For this exercise we calculated the band gap and effective hole mass of 15 crystals of space group P1 with r2SCAN, using VASP 6.6.1, and collected the results in the table. Each crystal structure was first relaxed with PBEsol, and the calculations started from these geometries.

```
crystal         band gap (eV)  hole mass (mₑ)
Ba4SiGe3O12               4.3           3.901
Ba4Si3GeO12               4.9           3.769
ScAl6GaN8                 4.2           2.006
LiZnPTeSe3                1.4           0.674
YScAl2N4                  1.5           0.502
Ge2Sn2TeSeS2              0.4           0.500
Al5SbAs2P2                1.6           0.419
Al10Sb5As4P               1.3           0.350
Al12BiSb2As3P6            0.9           0.261
Si3GeSnC                  0.5           0.250
Al6GaInAs8                1.7           0.232
Si22GeSn                  0.7           0.214
Si20Ge2SnPb               0.3           0.203
Si8GeSn                   0.7           0.202
Al3Ga4InSb8               0.5           0.134
```

Of the crystals in the table, Ba4SiGe3O12 has the largest effective hole mass, 3.901 mₑ, and Al3Ga4InSb8 has the smallest, 0.134 mₑ. Crystals with a larger effective hole mass mostly have a larger band gap as well, although this is a tendency rather than a strict rule. A counterexample is found in Ge2Sn2TeSeS2 and Al6GaInAs8: 0.500 mₑ against 0.232 mₑ in effective hole mass, so Ge2Sn2TeSeS2 has the larger effective hole mass, but 0.4 eV against 1.7 eV in band gap, so its band gap is smaller.